# Single layers: mean nearest-neighbour distance and in-plane Young's modulus

We calculated the mean nearest-neighbour distance and in-plane Young's modulus of 9 single layers with PBE, using GPAW 26.7.0, and collect the values below.

\begin{tabular}{lrr}
\hline
crystal & mean nearest-neighbour distance (Å) & in-plane Young's modulus (N/m) \\
\hline
ZnCdCl4 & 2.5249 & 27.47 \\
GeSnSe4 & 2.6255 & 60.00 \\
Ge2SeS & 2.4634 & 22.80 \\
InBiTe2S & 2.8941 & 36.21 \\
GeSb2Se4 & 2.7881 & 81.33 \\
SnO2 & 2.1146 & 119.27 \\
WMoSe4 & 2.5430 & 109.46 \\
FeCl2 & 2.4723 & 35.21 \\
VTeSe & 2.5751 & 64.68 \\
\hline
\end{tabular}

We find no clear link between the in-plane Young's modulus and the mean nearest-neighbour distance for this set of crystals. At the top of the mean nearest-neighbour distance range stands InBiTe2S with 2.8941 Å. At the bottom stands SnO2 with 2.1146 Å.